# Results for crystals of three elements: volume per atom, formation energy and density

Below are 12 crystals of three elements with their volume per atom, formation energy and density. All values come from SevenNet-0 calculations run in SevenNet.

```
crystal            volume per atom (Å³)  formation energy (eV/atom)  density (g/cm³)
YSc3O6 (R3)                        13.0                       -3.51              4.1
SrZrO3 (I4/mcm)                    14.4                       -3.26              5.2
La2SO2 (P-3m1)                     19.9                       -3.20              5.7
ZrTiO4 (P-4m2)                     10.9                       -3.09              5.2
In2Cd3O6 (R3m)                     15.6                       -1.27              6.4
HfPdSi (Pnma)                      16.3                       -0.96             10.6
ZrPtSi (P4_222)                    19.4                       -0.67              9.0
NbFe6Si6 (P6/mmm)                  11.8                       -0.49              6.4
Cu2HgI4 (I-42m)                    34.5                       -0.36              5.7
CrPtAs (P-62m)                     16.7                       -0.19             10.7
ZrTaW2 (P2/m)                      18.1                        0.04             14.6
CaTi2Pb2 (P4/nmm)                  26.5                        0.12              6.9
```

The density and the formation energy tend to rise together: where the density is higher, the formation energy is usually higher. An exception appears with HfPdSi, whose density of 10.6 g/cm³ exceeds that of Cu2HgI4 (5.7 g/cm³). Its formation energy, -0.96 eV/atom, is nevertheless lower than that of Cu2HgI4, -0.36 eV/atom. The same happens for CrPtAs compared with CaTi2Pb2. With 10.7 g/cm³ against 6.9 g/cm³, CrPtAs has the higher density of the two, while its formation energy (-0.19 eV/atom) is lower than that of CaTi2Pb2 (0.12 eV/atom).